**Crystals of three elements: volume per atom, minimum optical phonon frequency and elastic constant C33**

The table below lists the volume per atom, minimum optical phonon frequency and elastic constant C33 of 11 crystals of three elements, calculated with PBEsol in VASP 6.6.1.

| crystal | structure | volume per atom (Å³) | min. optical phonon at Γ (cm⁻¹) | C33 (GPa) |
|---|---|---|---|---|
| CsRbCl2 | P-3m1 | 37.86 | 48 | 30 |
| ScGaSb2 | P3m1 | 31.84 | 22 | 85 |
| Ca3Te2Se | P-6m2 | 29.55 | 60 | 92 |
| LiTaSe3 | R3c | 21.37 | 44 | 94 |
| MgAuAs | P6_3mc | 19.14 | 47 | 111 |
| AlWMo | I4mm | 15.31 | 167 | 305 |
| ScCu2Si2 | I4/mmm | 14.29 | 140 | 246 |
| ZrHf2C3 | I4/mmm | 12.38 | 134 | 533 |
| Ga4InN5 | I-4 | 12.09 | 156 | 248 |
| HfVN2 | P-6m2 | 9.86 | 156 | 632 |
| BSbO4 | I4_1/amd | 9.08 | 136 | 588 |

As a rule, though not without exception, a crystal with a larger volume per atom has a lower elastic constant C33. Compare AlWMo and ScCu2Si2: the volume per atom is 15.31 Å³ for AlWMo and 14.29 Å³ for ScCu2Si2, so AlWMo has the larger volume per atom. Its elastic constant C33, however, is higher: 305 GPa against 246 GPa. Of all entries, HfVN2 has the highest elastic constant C33 (632 GPa) and CsRbCl2 the lowest (30 GPa).